Table of Drude plasma energy and mean nearest-neighbour distance for crystals that contain hafnium

This table covers Drude plasma energy and mean nearest-neighbour distance for 17 crystals that contain hafnium. The numbers come from calculations. They were run in Quantum ESPRESSO with PBEsol.

| crystal | Drude plasma energy (eV) | mean nearest-neighbour distance (Å) |
|---|---|---|
| Hf2Pd (I4/mmm) | 4.7 | 2.8493 |
| HfRu (CsCl type) | 4.4 | 2.7769 |
| HfTiSiC (R3m) | 4.7 | 2.2972 |
| HfTaCN (P3m1) | 3.9 | 2.2513 |
| ZrHf2CN2 (P3m1) | 7.0 | 2.2502 |
| Hf2NbCN2 (P-3m1) | 6.5 | 2.2416 |
| HfNbCN (P4/mmm) | 7.5 | 2.2314 |
| HfTiC2 (P4/mmm) | 3.5 | 2.2307 |
| HfBe5 (P6/mmm) | 3.7 | 2.2239 |
| HfNbCN (P3m1) | 3.4 | 2.2218 |
| HfTiCN (P3m1) | 4.0 | 2.2167 |
| Hf2TiCN2 (P3m1) | 6.2 | 2.1993 |
| Hf2VCN2 (P3m1) | 4.5 | 2.1673 |
| HfMoC (R3m) | 3.9 | 2.1491 |
| HfTaVC2 (R3m) | 2.6 | 2.1455 |
| HfMoN (P3m1) | 4.6 | 2.1427 |
| ZrHfAlN3 (I4mm) | 5.5 | 2.1057 |

The mean nearest-neighbour distance and the Drude plasma energy show no clear relation in this table. Split the table into two groups. The 10 crystals that contain nitrogen have a mean Drude plasma energy of 5.3 eV. The rest average 3.9 eV.